Calculated maximum atomic spin moment and volume per atom of crystals of the CsCl type

For 8 crystals of the CsCl type, the maximum atomic spin moment and volume per atom were obtained from PBE calculations in GPAW 26.7.0 and are collected in the following table.

| crystal | max. spin moment of an atom (μB) | volume per atom (Å³) |
|---|---|---|
| FeMo | 1.95 | 13.65 |
| MnCo | 2.75 | 11.67 |
| FeW | 1.80 | 13.71 |
| LiMn | 3.69 | 14.53 |
| NiPd | 0.84 | 13.31 |
| CoRu | 1.42 | 12.55 |
| TaFe | 1.18 | 14.47 |
| ScV | 2.12 | 19.55 |

For the crystals in the table, the volume per atom gives no clear indication of the maximum atomic spin moment. For LiMn and TaFe, the volume per atom is practically identical, at 14.53 Å³ and 14.47 Å³, whereas the maximum atomic spin moment differs markedly, at 3.69 μB and 1.18 μB.